For 9 crystals of space group R3m, the Debye temperature and elastic constant C12 given here were computed at the PET-OMAD-S level using UPET.

```
crystal      elastic Debye temperature (K)  C12 (GPa)
Sc3GaIn3N7                           598.7      129.2
Zr2Ta3Si2C3                          351.3      114.9
AlBAsN                               649.3       80.6
Al2Ga5As4P3                          358.4       45.2
Mg2ZnCd4Se7                          193.2       40.6
Si7Ge3Sn4                            279.2       40.4
Mg2Zn2Te3Se                          198.7       33.0
AlIn4Sb5                             205.2       25.1
SiSn2Pb5                             127.2       24.8
```

There is a general tendency for the elastic constant C12 to increase along with the Debye temperature, with some departures from it. One departure concerns AlIn4Sb5 and Mg2ZnCd4Se7. The Debye temperature is 205.2 K for AlIn4Sb5 and 193.2 K for Mg2ZnCd4Se7, while the elastic constant C12 is 25.1 GPa and 40.6 GPa respectively, so the elastic constant C12 of AlIn4Sb5 is lower despite the higher Debye temperature.

Not every crystal considered here is necessarily one that can be made, and calculations of this kind do not settle the question. Some exist only on paper.